Computed band gap, effective hole mass and effective electron mass across crystals that contain selenium

Calculations with GLLB-SC in GPAW 26.7.0 provided the band gap, effective hole mass and effective electron mass of 8 crystals that contain selenium, which are summarized in the table below. These calculations start from structures that had previously been relaxed with r2SCAN. The mean atomic mass requires no calculation of the crystal. It is obtained from the formula alone.

| crystal | structure | band gap (eV) | hole mass (mₑ) | electron mass (mₑ) | mean atomic mass (u) |
|---|---|---|---|---|---|
| ZrSnSe4 | I-4 | 1.964 | 0.9 | 0.62 | 87.64 |
| Mg8TeSe3S4 | P3m1 | 3.054 | 0.5 | 0.29 | 42.95 |
| Zn3SeS2 | P3m1 | 2.584 | 0.4 | 0.17 | 56.54 |
| MgZn2Se3 | Imm2 | 3.069 | 0.4 | 0.16 | 65.33 |
| Zn3Se2S | Cmc2_1 | 2.776 | 0.4 | 0.14 | 64.36 |
| GaAgSeS | I2_12_12_1 | 1.765 | 0.4 | 0.14 | 72.16 |
| Zn2Hg2SeS3 | P3m1 | 0.952 | 0.3 | 0.09 | 88.39 |
| Zn3HgSe4 | P3m1 | 0.851 | 0.3 | 0.08 | 89.08 |

Of all entries, Zn3HgSe4 shows the smallest effective electron mass, 0.08 mₑ, and ZrSnSe4 the largest, 0.62 mₑ. When the crystals are compared pairwise, the one with the larger effective hole mass mostly has the larger effective electron mass too. Crystals that contain zinc, of which there are 5, show a mean effective electron mass of 0.13 mₑ, while the other crystals average 0.35 mₑ.